The table lists the electron affinity, band gap and ionisation energy of 16 films with (11-20) faces that contain germanium, calculated with PBE in CP2K 2026.2. The calculations used crystal structures that had been relaxed beforehand with PBEsol.

| crystal | crystal structure | film | electron affinity (eV) | band gap (eV) | ionisation energy (eV) |
|---|---|---|---|---|---|
| GeSn3C2(11-20) | P3m1 | 3.8 Å | 4.241 | 0.634 | 4.87 |
| ZnGeAs2(11-20) | R3m | 8.0 Å | 4.621 | 0.241 | 4.86 |
| Si5Ge(11-20) | P3m1 | 5.8 Å, H-capped | 3.276 | 1.549 | 4.82 |
| Ge(11-20) | R-3 | 6.2 Å, H-capped | 3.730 | 1.076 | 4.81 |
| Si2Ge5C(11-20) | P3m1 | 3.8 Å | 4.093 | 0.640 | 4.73 |
| Ge2TeSe(11-20) | R3m | 4.0 Å | 4.097 | 0.626 | 4.72 |
| Si3Ge(11-20) | R3m | 9.7 Å, H-capped | 3.468 | 1.165 | 4.63 |
| SiGe2Sn(11-20) | R3m | 8.2 Å, H-capped | 3.486 | 1.122 | 4.61 |
| Si2GeSn(11-20) | R3m | 8.1 Å, H-capped | 3.454 | 1.129 | 4.58 |
| Si2Ge(11-20) | P3m1 | 5.9 Å, H-capped | 3.021 | 1.556 | 4.58 |
| SiGe(11-20) | P3m1 | 7.8 Å, H-capped | 3.359 | 1.217 | 4.58 |
| Ge2SnTe2Se(11-20) | P3m1 | 4.2 Å | 3.865 | 0.672 | 4.54 |
| SiGe5C2(11-20) | P3m1 | 9.0 Å | 4.326 | 0.185 | 4.51 |
| GePb2C(11-20) | R3m | 4.0 Å | 4.007 | 0.483 | 4.49 |
| GeSnTe2(11-20) | R3m | 8.6 Å | 3.751 | 0.407 | 4.16 |
| CaGe2(11-20) | P6_3mc | 8.0 Å | 3.735 | 0.400 | 4.13 |

As a tendency, the electron affinity decreases as the band gap increases, so crystals with a larger band gap mostly show a smaller electron affinity. Compared with CaGe2(11-20), GeSn3C2(11-20) has a larger band gap (0.634 eV against 0.400 eV) but a larger electron affinity (4.241 eV against 3.735 eV), which runs against the trend. Likewise, Si2Ge5C(11-20) has a larger band gap than GeSnTe2(11-20) (0.640 eV and 0.407 eV), while its electron affinity is larger, with 4.093 eV compared with 3.751 eV.